**Shear modulus and elastic constant C13 across crystals that contain magnesium**

For 16 crystals that contain magnesium, we calculated the shear modulus and elastic constant C13 with SevenNet-0, using SevenNet 0.13.0, and collect the results here. No calculation is needed for the mean atomic mass, which the formula fixes.

| crystal | structure | mean atomic mass (u) | shear modulus (GPa) | C13 (GPa) |
|---|---|---|---|---|
| MgPd2Pt5 | I4/mmm | 151.6 | 44 | 167.58 |
| Mg5Cd2O7 | I4/mmm | 32.7 | 64 | 113.55 |
| MgScGaO4 | R3m | 29.0 | 61 | 105.80 |
| MgMnO3 | R-3 | 25.4 | 66 | 93.05 |
| MgCuO3 | R-3 | 27.2 | 48 | 92.75 |
| Mg2TiSiO6 | R3 | 22.1 | 83 | 82.96 |
| MgZn2CdO4 | R3m | 41.4 | 31 | 80.15 |
| MgZnGeSnO6 | R3 | 37.7 | 54 | 76.05 |
| Mg4CuS5 | I4/mmm | 32.1 | 33 | 48.79 |
| MgAg2SiS4 | I-4 | 49.5 | 14 | 44.45 |
| MgZn5Cd2S8 | P3m1 | 52.0 | 23 | 40.31 |
| MgZn2Cd3Se2S4 | P3m1 | 64.9 | 17 | 36.08 |
| MgZn5Cd2Se8 | P3m1 | 75.5 | 17 | 33.63 |
| MgZnCd2Se4 | R3m | 78.8 | 17 | 31.47 |
| Mg6InSn | P4/mmm | 47.4 | 7 | 31.44 |
| Cs3MgBr5 | I4/mcm | 91.4 | 4 | 6.35 |

As the shear modulus rises, the elastic constant C13 mostly rises too, though not in every case. Compare Mg2TiSiO6 and MgPd2Pt5: Mg2TiSiO6 has the higher shear modulus, 83 GPa against 44 GPa, yet its elastic constant C13 of 82.96 GPa is lower than the 167.58 GPa found for MgPd2Pt5. In this set, the elastic constant C13 is highest for MgPd2Pt5 (167.58 GPa) and lowest for Cs3MgBr5 (6.35 GPa).